**Calculated band gaps for crystals that contain silicon**

The table below lists the band gaps of 16 crystals that contain silicon, calculated with PBEsol in GPAW 26.7.0 with local orbitals. All structures had been relaxed with HSE06 before these calculations were made. The mean atomic mass is not a result of the calculations. It follows directly from the chemical formula. As a rule, PBEsol underestimates band gaps compared with measurement.

| crystal | structure | band gap (eV) | mean atomic mass (u) |
|---|---|---|---|
| SiN2 | Pa-3 | 5.250 | 19 |
| SiO2 | rutile | 5.394 | 20 |
| SiC | P3m1 | 1.885 | 20 |
| SiGeN2O | Cc | 3.941 | 29 |
| Si2SnO6 | C222 | 3.405 | 30 |
| SiGe6O8 | F-43m | 2.430 | 39 |
| FeSi | P2_13 | 0.149 | 42 |
| BeAg2SiS4 | C2 | 1.317 | 48 |
| BeAg2SiS4 | P1 | 1.654 | 48 |
| BeAg2SiS4 | I-4 | 2.058 | 48 |
| SiSn6O8 | F-43m | 1.477 | 58 |
| BeCdSi2As4 | I-4 | 1.066 | 60 |
| CdAg2SiSe2S2 | C2 | 0.535 | 72 |
| ZnCuAgSiSe4 | I-4 | 0.255 | 73 |
| CuAgHgSiSe4 | I-4 | 0.000 | 89 |
| SiPb6O8 | F-43m | 2.234 | 93 |

The largest band gap in the table belongs to SiO2, with 5.394 eV. The smallest belongs to CuAgHgSiSe4, with 0.000 eV. As a rule, though not without exception, a crystal with a larger band gap has a lower mean atomic mass. An exception: SiPb6O8 has a larger band gap than FeSi (2.234 eV and 0.149 eV), but the mean atomic mass of SiPb6O8, 93 u, is higher than that of FeSi, 42 u. The 3 crystals that contain selenium have a mean band gap of 0.263 eV. The others have a mean of 2.482 eV.